## Change in volume per atom and distance to the site's neighbours of point defects in crystals that contain nitrogen

The table lists change in volume per atom and distance to the site's neighbours for 11 point defects in crystals that contain nitrogen. We compute every value with PET-OMAD-S+D3(BJ), running UPET.

```
crystal    crystal structure                                                                defect  change in volume (%)  mean distance to neighbours (Å)
YSc2AlN4                 R3m                                            Zr-doped, cell of 32 atoms                −1.181                           2.2304
AlBPN                    R3m                                             O-doped, cell of 28 atoms                 0.223                           1.7022
Pt2NCl                 P-4m2                                            Br-doped, cell of 32 atoms                 0.993                           2.5274
YSc5GaN7                  Cm                                                               7.14% S                 3.485                           2.4046
AlGaPN                  P3m1    Sn-doped, +2% biaxial strain in the (0001) plane, cell of 36 atoms                 0.989                           2.1318
ScAlIn2N4                 Pm                                                               6.25% O                −0.059                           2.1284
Y3Sc2InN6               P3m1                                            Hf-doped, cell of 36 atoms                −1.198                           2.2208
BN                  wurtzite                                             C-doped, cell of 36 atoms                 0.832                           1.5689
GaAlN2                  P3m1  Si-doped, +1.6% biaxial strain in the (0001) plane, cell of 32 atoms                −0.477                           1.8093
YGa3N4                  P3m1                                            In-doped, cell of 32 atoms                 1.956                           2.1379
YN                 rock salt                                            Ti-doped, cell of 32 atoms                −2.383                           2.2638
```

Knowing the change in volume per atom of a crystal here tells us little about its distance to the site's neighbours. Br-doped Pt2NCl has the largest distance to the site's neighbours in the table, 2.5274 Å, and C-doped BN has the smallest, 1.5689 Å. The 5 crystals that contain yttrium have a mean distance to the site's neighbours of 2.2515 Å, and the others have one of 1.9780 Å.